The entries in the table are the density of states near the Fermi level and defect formation energy of 6 indium interstitials, computed with PBE in VASP 6.6.1.

| crystal | crystal structure | defect | DOS within 0.4 eV of the Fermi level (states/eV per atom) | defect formation energy (eV) |
|---|---|---|---|---|
| ScGa2InSe6 | P-3m1 | In interstitial, cell of 41 atoms | 0.186 | -1.2 |
| In2BAs3 | P3m1 | In interstitial, +3% biaxial strain in the (0001) plane, cell of 25 atoms | 0.180 | 1.0 |
| InAg3 | Cu3Au type | In interstitial, cell of 33 atoms | 0.300 | 1.9 |
| In2Ag | I4/mcm | In interstitial, cell of 25 atoms | 0.369 | 1.3 |
| AlInTe2 | R-3m | In interstitial, cell of 29 atoms | 0.297 | 1.1 |
| Ti4AlInC2 | P-6m2 | In interstitial, cell of 33 atoms | 0.386 | 2.1 |

Of the crystals listed, the In interstitial in Ti4AlInC2 has the highest defect formation energy, 2.1 eV, and the In interstitial in ScGa2InSe6 the lowest, -1.2 eV. If the crystals are compared in pairs, the one with the higher defect formation energy mostly has the higher density of states near the Fermi level too. The trend does not hold for the In interstitial in In2BAs3 and the In interstitial in ScGa2InSe6. With 1.0 eV, the In interstitial in In2BAs3 has the higher defect formation energy (against -1.2 eV for the In interstitial in ScGa2InSe6), but its density of states near the Fermi level is lower: 0.180 states/eV per atom against 0.186 states/eV per atom. All defects are taken to be neutral. Their energies are given for atoms exchanged with the pure elements.